Recorded below are the electron affinity and band gap of 7 films that contain oxygen. Every value was calculated with HSEsol using the unnamed code. No relaxation was performed at this stage. The structures had already been relaxed with PBE.

```
crystal           crystal structure    film  electron affinity (eV)  band gap (eV)
MgTiO3(0001)                    R-3  18.7 Å                    1.47            3.7
TiWO5(100)                   Pmn2_1   3.8 Å                    3.86            4.2
AlInCu2O4(11-20)              P-3m1   6.2 Å                    3.88            1.7
TiO2(110)                      C2/m   7.2 Å                    4.10            4.4
TiSiO4(100)                    Cmmm   6.3 Å                    4.26            4.8
Ta2O5(010)                     Pmmn  19.7 Å                    4.26            2.4
AgReO4(001)                  I4_1/a   8.7 Å                    4.88            3.8
```

The largest band gap belongs to TiSiO4(100) (4.8 eV) and the smallest to AlInCu2O4(11-20) (1.7 eV). Whether the electron affinity is high or low tells little about the band gap of these crystals.

Averaged over the 4 crystals that contain titanium, the band gap is 4.3 eV, against 2.6 eV for the others. For TiWO5(100) and AlInCu2O4(11-20) the electron affinity is nearly equal (3.86 eV, 3.88 eV), while the band gap differs markedly (4.2 eV, 1.7 eV).